# Values of Young's modulus and formation energy across crystals that contain sodium

For 14 crystals that contain sodium, the Young's modulus and formation energy were calculated with AM05 using SIESTA 5.4.2 and are given below.

```
crystal      structure  Young's modulus (GPa)  formation energy (eV/atom)
NaGa2AgTe4         I-4                     27                      -0.369
NaCaLaCl6         P312                     28                      -2.421
Na3Li2Cl5         C2/m                     39                      -1.887
NaLiHgTe2        P-4m2                     29                      -0.578
Na2Cd3Te4        P-43m                     23                      -0.466
RbNa3F4          Pm-3m                     57                      -2.738
Rb3NaF4          Pm-3m                     38                      -2.789
NaCd3       Cu3Au type                     40                      -0.015
NaPb3       Cu3Au type                     30                      -0.127
NaCaLaBr6         P312                     23                      -2.139
NaIn3       Cu3Au type                     34                      -0.092
NaSn3       Cu3Au type                     32                      -0.123
Na2NiO2         I4/mmm                     22                      -1.037
NaCd         CsCl type                     18                       0.018
```

The Young's modulus varies without a discernible dependence on the formation energy. RbNa3F4 (formation energy -2.738 eV/atom, Young's modulus 57 GPa) and Rb3NaF4 (formation energy -2.789 eV/atom, Young's modulus 38 GPa) match in formation energy but not in Young's modulus.